### Band gap and ionisation energy of films with (11-20) faces that contain phosphorus

Here are 14 films with (11-20) faces that contain phosphorus, each with its band gap and ionisation energy. The numbers come from calculations with r2SCAN, run in VASP. The crystal structures were relaxed beforehand with PBEsol.

```
crystal             crystal structure   film  band gap (eV)  ionisation energy (eV)
NiP2O6(11-20)                   P-31m  6.7 Å           2.34                    7.76
Al5As2P3(11-20)                   R3m  3.9 Å           2.44                    6.13
Al2PN(11-20)                     P3m1  3.5 Å           2.98                    5.97
Al2SbP(11-20)                     R3m  4.1 Å           2.13                    5.79
Al3In2AsP4(11-20)                 R3m  6.0 Å           0.81                    5.68
Ga2In3As2P3(11-20)                R3m  4.1 Å           1.97                    5.56
Ga4InP5(11-20)                    R3m  5.9 Å           0.66                    5.56
Cd2PI(11-20)                      R3m  8.7 Å           1.78                    5.49
GaSbP6(11-20)                     R3m  7.3 Å           0.66                    5.20
In2PN(11-20)                      R3m  5.7 Å           0.64                    5.18
InBAsP(11-20)                    P3m1  5.6 Å           0.17                    5.10
HgP2(11-20)                  P6_3/mmc  4.9 Å           1.17                    4.89
LiCrPBr(11-20)                   P3m1  7.0 Å           0.39                    4.88
EuZn2AsP(11-20)                  P3m1  4.1 Å           0.42                    3.41
```

The ionisation energy is highest for NiP2O6(11-20) (7.76 eV) and lowest for EuZn2AsP(11-20) (3.41 eV). Look down the table, and a pattern appears. A higher ionisation energy generally goes with a larger band gap. Compare Ga4InP5(11-20) with HgP2(11-20). The ionisation energy is 5.56 eV for Ga4InP5(11-20) and 4.89 eV for HgP2(11-20). The band gap is 0.66 eV for Ga4InP5(11-20) and 1.17 eV for HgP2(11-20). So Ga4InP5(11-20) has the higher ionisation energy but the smaller band gap. The ionisation energy of Al2SbP(11-20) is 5.79 eV, and that of Al3In2AsP4(11-20) is 5.68 eV. These are nearly the same. The band gap, 2.13 eV against 0.81 eV, is clearly not.